**Computed density, minimum optical phonon frequency and lattice parameter a for a set of crystals with the Heusler structure**

This table collects the density, minimum optical phonon frequency and lattice parameter a of 11 crystals with the Heusler structure. The values come from PBE calculations carried out in VASP.

```
crystal,density (g/cm³),min. optical phonon at Γ (cm⁻¹),a (Å)
LiPd2As,8.43,100.29,6.147
Ba2AgSb,5.75,55.10,8.350
MgInNi2,7.18,129.33,6.192
LiAg2Pb,8.78,72.77,6.878
TiZn2Pt,10.53,109.33,6.177
AlFe2W,10.68,181.37,5.853
LiCrRu2,8.77,101.12,5.825
InSn2Sb,7.00,57.48,7.660
VCo2Pb,10.87,168.15,6.125
Ni2PdSn,10.02,146.52,6.102
MnAg2Sn,8.60,95.45,6.699
```

The highest minimum optical phonon frequency in the table belongs to AlFe2W (181.37 cm⁻¹), the lowest to Ba2AgSb (55.10 cm⁻¹). Crystals with a larger lattice parameter a tend to have a lower minimum optical phonon frequency. An exception is VCo2Pb. With a larger lattice parameter a than LiCrRu2 (6.125 Å and 5.825 Å), it has the higher minimum optical phonon frequency (168.15 cm⁻¹ and 101.12 cm⁻¹). A further exception is MgInNi2, which has a larger lattice parameter a than LiPd2As (6.192 Å against 6.147 Å), yet its minimum optical phonon frequency is higher: 129.33 cm⁻¹ against 100.29 cm⁻¹. TiZn2Pt and VCo2Pb are close in lattice parameter a, at 6.177 Å and 6.125 Å, yet well apart in minimum optical phonon frequency, at 109.33 cm⁻¹ and 168.15 cm⁻¹. Averaged over the 3 crystals that contain silver, the minimum optical phonon frequency is 74.44 cm⁻¹. The remaining crystals average 124.20 cm⁻¹.